Mean nearest-neighbour distance, band gap and formation energy of crystals that contain chlorine

The table below has 11 crystals that contain chlorine in it. The columns are mean nearest-neighbour distance, band gap and formation energy. None of it is measured. It all comes from optB88-vdW runs in CP2K.

| crystal | structure | mean nearest-neighbour distance (Å) | band gap (eV) | formation energy (eV/atom) |
|---|---|---|---|---|
| Zr2BrN2Cl | Pmm2 | 2.3297 | 1.8 | -2.05 |
| TaWAs2Cl2 | P-6m2 | 2.6492 | 0.0 | -0.13 |
| Cs2SnCl6 | Fm-3m | 2.7591 | 2.1 | -1.78 |
| Cs2AgSbCl6 | Fm-3m | 2.9105 | 1.3 | -1.55 |
| CsKHCl | P4mm | 2.7779 | 2.9 | -1.13 |
| KInBrCl | Amm2 | 3.0907 | 1.7 | -1.57 |
| AlPd3Pb2Cl2 | Imm2 | 2.6559 | 0.0 | -0.38 |
| LiCl | I4/mmm | 2.4755 | 5.6 | -2.03 |
| KNbCl6 | P2_1 | 2.4795 | 2.0 | -1.76 |
| CuAgTcCl6 | R3 | 2.3411 | 0.0 | -0.77 |
| Cs2AuSbCl6 | Fm-3m | 2.9055 | 0.2 | -1.42 |

Which crystal has the largest mean nearest-neighbour distance? That's KInBrCl, at 3.0907 Å. The smallest belongs to Zr2BrN2Cl, at 2.3297 Å. Compare the formation energy with the mean nearest-neighbour distance. There's no clear pattern in this table.

We cannot tell from these calculations whether each crystal can actually be made. Some exist only on paper.